Effective electron mass and minimum direct gap of crystals that contain nitrogen

This table covers 8 crystals that contain nitrogen. Its columns give the effective electron mass and minimum direct gap, computed with HSE06+D3(BJ) using the unnamed plane-wave code. The geometries were fixed in advance. They had been relaxed with r2SCAN+D3(BJ).

```
crystal	electron mass (mₑ)	minimum direct gap (eV)
H4C9SN2 (C2/m)	1.54	1.704
NiH12C12N2Cl4 (P-1)	1.11	2.336
PdH12C12N2Cl4 (P-1)	1.03	2.422
H3C4S2NO (P-1)	0.98	1.906
PtH12C12N2Cl4 (P-1)	0.95	2.029
AgC2N3 (Cmcm)	0.41	4.419
CuC2N3 (Cmcm)	0.38	3.655
AuC2N3 (Cmcm)	0.27	3.168
```

Put the effective electron mass next to the minimum direct gap. Where the effective electron mass is larger, the minimum direct gap is mostly smaller. Compare NiH12C12N2Cl4 with H3C4S2NO. The effective electron mass is 1.11 mₑ for NiH12C12N2Cl4 and 0.98 mₑ for H3C4S2NO. The minimum direct gap is 2.336 eV for NiH12C12N2Cl4 and 1.906 eV for H3C4S2NO. So here the trend breaks, since the minimum direct gap of NiH12C12N2Cl4 is larger. Now split the table. 5 crystals contain hydrogen. Their mean minimum direct gap is 2.079 eV. The others average 3.747 eV.